For 9 crystals that contain selenium, the band gap, birefringence, volume per atom and refractive index were calculated at the PBEsol level in the unnamed plane-wave code. The results are tabulated below.

<table>
<tr><th>crystal</th><th>structure</th><th>band gap (eV)</th><th>birefringence, extraordinary less ordinary index</th><th>volume per atom (Å³)</th><th>long-wavelength refractive index</th></tr>
<tr><td>Li2Se</td><td>antifluorite</td><td>2.8</td><td>0.000</td><td>17.51</td><td>2.10</td></tr>
<tr><td>Zn3BeSe4</td><td>P-43m</td><td>1.9</td><td>0.000</td><td>20.88</td><td>2.65</td></tr>
<tr><td>ZnSe</td><td>P4_2/mnm</td><td>1.4</td><td>0.008</td><td>23.54</td><td>2.63</td></tr>
<tr><td>Mg8Se3S5</td><td>P3m1</td><td>2.6</td><td>0.004</td><td>23.86</td><td>2.10</td></tr>
<tr><td>LiGaSiSe4</td><td>I-4</td><td>2.6</td><td>0.041</td><td>24.19</td><td>2.50</td></tr>
<tr><td>NaYSe2</td><td>R-3m</td><td>1.7</td><td>-0.351</td><td>24.92</td><td>2.49</td></tr>
<tr><td>GeSe2</td><td>I-42d</td><td>1.3</td><td>0.099</td><td>26.83</td><td>2.86</td></tr>
<tr><td>MgSe</td><td>P4_2/mnm</td><td>2.5</td><td>-0.005</td><td>27.29</td><td>2.13</td></tr>
<tr><td>CaSe</td><td>zinc blende</td><td>3.1</td><td>0.000</td><td>34.36</td><td>2.00</td></tr>
</table>

Of all entries, GeSe2 had the highest refractive index (2.86) and CaSe the lowest (2.00). A larger band gap mostly went together with a lower refractive index. The trend did not hold for LiGaSiSe4 compared with MgSe. Although LiGaSiSe4 had the larger band gap (2.6 eV versus 2.5 eV), its refractive index (2.50) was higher than that of MgSe (2.13).